**Degree of spin polarisation near the Fermi level and density of states near the Fermi level for a set of crystals that contain tungsten**

Listed below are 7 crystals that contain tungsten with their degree of spin polarisation near the Fermi level and density of states near the Fermi level. These are calculated values, obtained with LDA in VASP.

```
crystal   structure  degree of spin polarisation (%)  DOS within 0.2 eV of the Fermi level (states/eV per atom)
Sr2MnWO6      Fm-3m                             99.0                                                      0.269
VWO5           Amm2                             58.0                                                      0.430
MnW3           R-3m                             26.9                                                      0.825
FeW3           R-3m                             19.6                                                      0.890
CoWAs        P4/nmm                              5.7                                                      0.959
CoW         WC type                              9.0                                                      1.075
CoW3          Fm-3m                             24.3                                                      1.120
```

Crystals with a higher degree of spin polarisation near the Fermi level tend, on the whole, to have a lower density of states near the Fermi level. For CoW3 and CoWAs the tendency is reversed. The degree of spin polarisation near the Fermi level is 24.3 % for CoW3 and 5.7 % for CoWAs, while the density of states near the Fermi level is 1.120 states/eV per atom and 0.959 states/eV per atom, so that the density of states near the Fermi level of CoW3 is higher despite its higher degree of spin polarisation near the Fermi level.